### Maximum atomic spin moment and gap between filled and empty levels for a set of nitrogen interstitials

For this exercise I calculated the maximum atomic spin moment and gap between filled and empty levels of 12 nitrogen interstitials with r2SCAN, running VASP, and collected the results in the table below.

```
crystal     crystal structure                            defect  max. spin moment of an atom (μB)  gap between filled and empty levels (eV)
ScAl2GaN4                  Pm  N interstitial, cell of 33 atoms                              0.30                                      0.87
Li2PNO2                Cmc2_1  N interstitial, cell of 49 atoms                              0.30                                      1.54
Al6P5N                   P31m  N interstitial, cell of 37 atoms                              0.29                                      0.87
Al4InN5                  R-3m  N interstitial, cell of 41 atoms                              0.24                                      0.00
NaH2N                    Fddd  N interstitial, cell of 33 atoms                              0.35                                      1.94
Hf3N4                   I-43d  N interstitial, cell of 29 atoms                              0.24                                      0.00
Ge2SiN4                 I-42d  N interstitial, cell of 29 atoms                              0.35                                      0.85
YGa2N3                   P3m1  N interstitial, cell of 25 atoms                              0.43                                      0.53
AlGaIn6N8                P3m1  N interstitial, cell of 33 atoms                              0.45                                      0.00
Sc3AlIn2N6               P31m  N interstitial, cell of 37 atoms                              0.32                                      0.66
BN                zinc blende  N interstitial, cell of 55 atoms                              0.34                                      0.00
Al2GaIn3N6                 Cm  N interstitial, cell of 25 atoms                              0.40                                      0.71
```

Among these crystals, knowing the maximum atomic spin moment tells me little about the gap between filled and empty levels.